Below are 8 crystals with the cubic perovskite structure that contain oxygen. The columns give their minimum direct gaps. These values come from LDA calculations in GPAW. All structures had been relaxed with r2SCAN before this step. The column for mean atomic mass needs no calculation. It follows directly from the formula.

| crystal | mean atomic mass (u) | minimum direct gap (eV) |
|---|---|---|
| SrSnO3 | 51 | 2.1 |
| LaAlO3 | 43 | 3.5 |
| BaTiO3 | 47 | 1.8 |
| PbZrO3 | 69 | 2.3 |
| YAlO3 | 33 | 3.4 |
| SrHfO3 | 63 | 3.9 |
| SnPbO3 | 75 | 2.1 |
| SrTiO3 | 37 | 2.1 |

SrHfO3 has the largest minimum direct gap in the table, at 3.9 eV. BaTiO3 has the smallest, at 1.8 eV. In this table, the minimum direct gap and the mean atomic mass show no clear relation.